For 6 crystals of the Cu3Au type, the table gives the density and lattice parameter a. These are calculated values, obtained with revPBE+D3(BJ) in VASP 6.6.1. Note the difference in origin: the mean atomic mass follows from the formula, while the other values were calculated.

```
crystal  mean atomic mass (u)  density (g/cm³)  a (Å)
AlC3                       16              3.3  3.167
FeNi3                      58              9.0  3.494
ScRu3                      87             10.0  3.870
ScAl3                      31              3.2  4.022
ScGa3                      64              6.5  4.027
In3As                     105              7.3  4.568
```

The lattice parameter a ranges from 3.167 Å for AlC3 up to 4.568 Å for In3As. As a rule of thumb, a higher mean atomic mass goes with a larger lattice parameter a in this table, with some exceptions. FeNi3 and ScAl3 go against this. Although FeNi3 has the higher mean atomic mass of the two (58 u and 31 u), its lattice parameter a of 3.494 Å is smaller than the 4.022 Å of ScAl3.